## Calculated band gap and effective hole mass for crystals that contain lithium

The table lists the band gap and effective hole mass of 6 crystals that contain lithium, all calculated with RPBE in GPAW 26.7.0. The crystal structures had been relaxed with PBEsol before these calculations.

| crystal | structure | band gap (eV) | hole mass (mₑ) |
|---|---|---|---|
| Li2O | antifluorite | 5.1 | 1.38 |
| Li2Se | antifluorite | 3.1 | 0.59 |
| LiInH2F2 | R3m | 2.3 | 0.86 |
| Li7VO6 | R3 | 1.9 | 1.11 |
| Li6AsN | P-6m2 | 0.5 | 0.43 |
| LiIn3As2Se2 | P-4m2 | 0.5 | 0.17 |

The effective hole mass is largest for Li2O at 1.38 mₑ and smallest for LiIn3As2Se2 at 0.17 mₑ. In most pairs of crystals, the one with the larger band gap also has the larger effective hole mass. An exception appears between Li2Se (band gap 3.1 eV, effective hole mass 0.59 mₑ) and Li7VO6 (band gap 1.9 eV, effective hole mass 1.11 mₑ). The band gap is larger for Li2Se, but its effective hole mass is smaller. RPBE usually gives band gaps smaller than those measured.